# Data for crystals that contain silicon: minimum direct gap, density, effective hole mass and volume per atom

This table holds calculated minimum direct gap, density, effective hole mass and volume per atom for 6 crystals that contain silicon. I ran the calculations in SIESTA 5.4.2 at the RPBE level.

```
crystal	structure	minimum direct gap (eV)	density (g/cm³)	hole mass (mₑ)	volume per atom (Å³)
ZrSi2O6	C2	5.43	2.7	4.726	16.378
Si2GeO6	C2	4.42	3.1	3.229	13.548
TiSi2O6	C2	4.16	2.5	2.886	14.967
TiSi2SnO8	Pmmm	1.15	4.8	1.935	10.210
Zn2SiO4	spinel	2.37	5.1	1.186	10.273
SiC	wurtzite	3.96	3.1	0.680	10.708
```

The density ranges from 2.5 g/cm³ for TiSi2O6 to 5.1 g/cm³ for Zn2SiO4. Crystals with a higher density mostly have a smaller volume per atom.

I note ZrSi2O6 and TiSi2O6 as one departure from the rule. The density of ZrSi2O6 (2.7 g/cm³) is higher than that of TiSi2O6 (2.5 g/cm³), and still its volume per atom, 16.378 Å³, is larger than 14.967 Å³. I find ZrSi2O6 to be denser than TiSi2O6 despite its larger volume per atom. Its atoms are heavier on average (27.04 u against 22.23 u), and that accounts for the difference. With RPBE, I expect the volumes to be slightly too large and the densities accordingly slightly too low.